**Calculated band gap and electron affinity for films with (010) faces**

The table below lists the band gap and electron affinity of 11 films with (010) faces, all calculated with PBEsol in SIESTA 5.4.2. The crystal structures had been relaxed beforehand with PBE.

| crystal | crystal structure | film | band gap (eV) | electron affinity (eV) |
|---|---|---|---|---|
| In2O3(010) | Pbcn | 11.2 Å | 0.2 | 6.14 |
| SiGe(010) | Imm2 | 17.8 Å, H-capped | 0.8 | 3.52 |
| Ge2TeS(010) | Cm | 6.0 Å | 0.8 | 4.18 |
| Ta2O5(010) | Pmmn | 6.6 Å | 1.7 | 3.81 |
| Ga2S3(010) | Cc | 13.1 Å | 1.7 | 4.29 |
| AlBN2(010) | Cm | 5.4 Å | 2.2 | 2.96 |
| TaNbO5(010) | Cm | 7.7 Å | 2.3 | 4.01 |
| Zn4CdTeS4(010) | R3m | 4.0 Å | 2.8 | 3.20 |
| Sc2TiSiO7(010) | Cm | 13.1 Å | 3.7 | 2.47 |
| ZrHfO4(010) | Pc | 5.3 Å | 3.8 | 3.28 |
| CaF2(010) | Pnma | 3.6 Å | 8.0 | 1.02 |

Electron affinity runs from 1.02 eV for CaF2(010) up to 6.14 eV for In2O3(010). Taken across the table, the crystals with the larger band gap mostly show the smaller electron affinity. Ga2S3(010) goes against this: its band gap is larger than that of SiGe(010) (1.7 eV against 0.8 eV), yet its electron affinity is larger (4.29 eV against 3.52 eV).